Debye temperature, Young's modulus and longitudinal speed of sound of crystals that contain germanium

Calculated Debye temperature, Young's modulus and longitudinal speed of sound for 12 crystals that contain germanium follow. Method: PBEsol, program: CP2K. Unlike the other columns, mean atomic mass is fixed by the formula.

| crystal | structure | mean atomic mass (u) | elastic Debye temperature (K) | Young's modulus (GPa) | longitudinal speed of sound (km/s) |
|---|---|---|---|---|---|
| ZnGeN2 | R-3m | 41.51 | 550 | 230.33 | 6.70 |
| GeSnS2 | P4/mmm | 63.86 | 329 | 93.68 | 4.86 |
| GeSe | R3m | 75.80 | 280 | 78.32 | 4.02 |
| SiGe | P3m1 | 50.36 | 428 | 123.66 | 6.13 |
| Si7Ge | P-4m2 | 33.65 | 566 | 146.82 | 7.89 |
| CaScGeH | P-6m2 | 39.67 | 343 | 68.05 | 5.15 |
| La2NbCrGe6 | P-3m1 | 85.85 | 375 | 167.88 | 5.21 |
| Cu2GeSe2S | Imm2 | 64.95 | 286 | 76.69 | 4.61 |
| Si4Ge3C | P-43m | 42.78 | 498 | 151.41 | 6.77 |
| GeSn | Pmma | 95.67 | 230 | 62.29 | 3.84 |
| Si5Ge | P3m1 | 35.51 | 548 | 145.13 | 7.65 |
| GePbTeSe | P4/mmm | 121.60 | 230 | 79.14 | 3.64 |

- As a rule, the Debye temperature is higher in crystals whose Young's modulus is higher.
- The tendency does not hold for La2NbCrGe6 and Si5Ge. Despite a higher Young's modulus (167.88 GPa against 145.13 GPa), La2NbCrGe6 has a lower Debye temperature, 375 K against 548 K.
- The highest Young's modulus in the table belongs to ZnGeN2 (230.33 GPa), the lowest to GeSn (62.29 GPa).

These calculations do not show whether every one of these crystals can be made. Some exist only on paper.